For this table we took 12 crystals of two elements and ran PBE calculations in CP2K 2026.2 to get their degrees of spin polarisation near the Fermi level. All the crystal structures had been relaxed beforehand with PBEsol, and those were the structures the calculations used. The mean atomic mass column came from the formulas, not from the calculations.

| crystal | degree of spin polarisation (%) | mean atomic mass (u) |
|---|---|---|
| AlFe (P2_13) | 39.24 | 41 |
| FePt (C2/m) | 48.94 | 125 |
| NiCu (P4/mmm) | 59.98 | 61 |
| Mn3Co5 (Im-3m) | 6.11 | 57 |
| FePd (R-3m) | 66.23 | 81 |
| CoAg (NiAs type) | 67.36 | 83 |
| CoCu3 (P-6m2) | 42.64 | 62 |
| CoPt (NiAs type) | 65.29 | 127 |
| NiAg (I4_1/amd) | 64.65 | 83 |
| FeCo3 (Cmmm) | 66.02 | 58 |
| NiCu (P4/nmm) | 60.17 | 61 |
| VO2 (rutile) | 97.41 | 28 |

Put side by side, mean atomic mass and degree of spin polarisation near the Fermi level showed no clear relation for these crystals.